**Results for crystals that contain scandium: mean nearest-neighbour distance and band gap**

The mean nearest-neighbour distance and band gap shown here for 13 crystals that contain scandium come from LDA calculations run in Quantum ESPRESSO 7.5.

```
crystal   structure  mean nearest-neighbour distance (Å)  band gap (eV)
BaScO2F      P4/mmm                                 2.22          3.108
Sc3AlC        Pm-3m                                 2.40          0.000
Sc4Cu3Ag      Im-3m                                 2.79          0.000
Sc5GaN6       P-62m                                 2.05          0.669
Sc2Te3         R-3m                                 2.83          0.000
Sc3AuN        Pm-3m                                 2.33          0.000
ScAlN2         Cmmm                                 1.92          2.421
Sc5P2N3        R-3m                                 2.30          0.000
YScInN3        C2/m                                 2.23          0.907
ScAlSb2      P4/mmm                                 2.83          0.000
ScInN2         Pmmn                                 2.22          1.686
YSc2InO6         R3                                 2.06          3.763
ScAlN2       P4/mmm                                 2.13          0.524
```

There is a general tendency here: the mean nearest-neighbour distance is mostly smaller where the band gap is larger. BaScO2F and Sc5GaN6 go against the trend. With 3.108 eV against 0.669 eV, BaScO2F has the larger band gap, yet its mean nearest-neighbour distance of 2.22 Å is larger than the 2.05 Å of Sc5GaN6. The 3 crystals that contain indium have a mean band gap of 2.119 eV, the others one of 0.672 eV. Band gaps calculated with LDA are usually smaller than measured ones. Some of these crystals exist only on paper, and calculations of this kind can't say whether all of them can be made.